This file covers 8 films with (100) faces. Their density of states near the Fermi level, work function and net spin moment per atom are results of calculations with vdW-DF-C09 in SIESTA 5.4.2, not measured values. All calculations start from structures previously relaxed with PBEsol.

```json
[
  {"crystal": "TaCrO4(100)", "crystal structure": "Cmmm", "film": "9.7 Å", "DOS within 0.2 eV of the Fermi level (states/eV per atom)": 0.408, "work function (eV)": 4.9, "net moment per atom (μB)": 0.488},
  {"crystal": "MnGaNi2(100)", "crystal structure": "I4/mmm", "film": "5.6 Å", "DOS within 0.2 eV of the Fermi level (states/eV per atom)": 0.690, "work function (eV)": 4.3, "net moment per atom (μB)": 1.048},
  {"crystal": "LaFeSi(100)", "crystal structure": "P4/nmm", "film": "6.1 Å", "DOS within 0.2 eV of the Fermi level (states/eV per atom)": 1.020, "work function (eV)": 2.4, "net moment per atom (μB)": 0.324},
  {"crystal": "NiCu(100)", "crystal structure": "C2/m", "film": "12.1 Å", "DOS within 0.2 eV of the Fermi level (states/eV per atom)": 1.133, "work function (eV)": 5.2, "net moment per atom (μB)": 0.137},
  {"crystal": "Ni3CuPd2(100)", "crystal structure": "–", "film": "13 Å, Cu at the surface", "DOS within 0.2 eV of the Fermi level (states/eV per atom)": 1.466, "work function (eV)": 4.8, "net moment per atom (μB)": 0.430},
  {"crystal": "Ni3AuPd2(100)", "crystal structure": "–", "film": "13 Å, Au at the surface", "DOS within 0.2 eV of the Fermi level (states/eV per atom)": 1.468, "work function (eV)": 5.2, "net moment per atom (μB)": 0.446},
  {"crystal": "NiPd(100)", "crystal structure": "–", "film": "13 Å, Pd at the surface", "DOS within 0.2 eV of the Fermi level (states/eV per atom)": 1.624, "work function (eV)": 5.1, "net moment per atom (μB)": 0.545},
  {"crystal": "Ni3Pd2Pt(100)", "crystal structure": "–", "film": "13 Å, Pt at the surface", "DOS within 0.2 eV of the Fermi level (states/eV per atom)": 1.712, "work function (eV)": 5.4, "net moment per atom (μB)": 0.544}
]
```

Within the present data, the density of states near the Fermi level gives little indication of the net spin moment per atom. Of the crystals listed, MnGaNi2(100) has the largest net spin moment per atom (1.048 μB) and NiCu(100) the smallest (0.137 μB).